# Results for crystals that contain mercury: mean nearest-neighbour distance, formation energy and density

In the table, calculated values of the mean nearest-neighbour distance, formation energy and density are given for 17 crystals that contain mercury. The calculations were performed with VASP at the TPSS level. The mean atomic mass is not a result of the calculations but follows directly from the chemical formula.

| crystal | structure | mean atomic mass (u) | mean nearest-neighbour distance (Å) | formation energy (eV/atom) | density (g/cm³) |
|---|---|---|---|---|---|
| CsHgSe | Cmcm | 137.49 | 3.15 | −0.4585 | 5.82 |
| HgPb4S5 | I-4m2 | 118.97 | 2.80 | −0.2756 | 5.70 |
| ZnHg3 | Cu3Au type | 166.79 | 3.12 | 0.1006 | 12.86 |
| ZnHgTeSe | R3m | 118.14 | 2.63 | −0.2845 | 6.65 |
| KHgF3 | cubic perovskite | 59.34 | 2.48 | −1.9250 | 5.12 |
| CdHgTeS | R3m | 118.16 | 2.65 | −0.2465 | 6.24 |
| Cs2CdHgCl6 | Fm-3m | 79.15 | 2.88 | −1.3491 | 4.28 |
| MgHgTeSe | R3m | 107.87 | 2.72 | −0.6434 | 5.65 |
| MgHg2AsP | P3m1 | 106.28 | 2.74 | −0.0053 | 7.99 |
| RbHgBr3 | cubic perovskite | 105.15 | 3.05 | −1.0362 | 4.86 |
| CuHg | CsCl type | 132.07 | 2.76 | 0.1406 | 13.54 |
| Hg2Sn | antifluorite | 173.30 | 3.03 | 0.0738 | 10.11 |
| Cd4HgS5 | I-4m2 | 81.05 | 2.57 | −0.5095 | 5.11 |
| ZnHgSe2 | P3m1 | 105.98 | 2.53 | −0.3948 | 6.60 |
| Hg3TeSeS | P3m1 | 140.07 | 2.68 | −0.1135 | 7.40 |
| Hg3Te2Se | Imm2 | 155.99 | 2.77 | −0.1405 | 7.48 |
| Hg2SeS | P3m1 | 128.05 | 2.63 | −0.1357 | 7.35 |

A higher formation energy is, in most cases, accompanied by a higher density. A departure from this tendency is seen for HgPb4S5 and ZnHgSe2. Although the formation energy of HgPb4S5 (−0.2756 eV/atom) is higher than that of ZnHgSe2 (−0.3948 eV/atom), its density is lower, at 5.70 g/cm³ against 6.60 g/cm³. The formation energy ranges from −1.9250 eV/atom for KHgF3 to 0.1406 eV/atom for CuHg.